Calculated effective electron mass and minimum direct gap of crystals of space group R3

For 12 crystals of space group R3, the table gives the effective electron mass and minimum direct gap as PBEsol calculations in VASP yield them. The calculations play no part in the mean atomic mass, which the formula already gives.

| crystal | electron mass (mₑ) | minimum direct gap (eV) | mean atomic mass (u) |
|---|---|---|---|
| LuAl2GaO6 | 0.36 | 4.0 | 39.5 |
| Mg3SeS2 | 0.23 | 3.0 | 36.0 |
| Li2ZrSeO6 | 0.86 | 2.7 | 28.0 |
| Y2AlN3 | 0.31 | 2.5 | 41.1 |
| MgZn5S6 | 0.18 | 2.3 | 45.3 |
| CdPO3 | 1.53 | 1.6 | 38.3 |
| In2GeSnO6 | 0.55 | 1.6 | 51.7 |
| ZnCdSi2S6 | 0.57 | 1.5 | 42.6 |
| MgZn5Se6 | 0.11 | 1.4 | 68.8 |
| MgZn5Te6 | 0.10 | 1.3 | 93.1 |
| GaIn6P7 | 0.05 | 0.7 | 69.7 |
| KLiBi2O6 | 0.97 | 0.3 | 56.0 |

On the whole, the minimum direct gap falls as the mean atomic mass rises: where the mean atomic mass is higher, the minimum direct gap is mostly smaller. One exception involves LuAl2GaO6 and Li2ZrSeO6. Although LuAl2GaO6 has the higher mean atomic mass, with 39.5 u against 28.0 u, its minimum direct gap of 4.0 eV is larger than that of Li2ZrSeO6, 2.7 eV.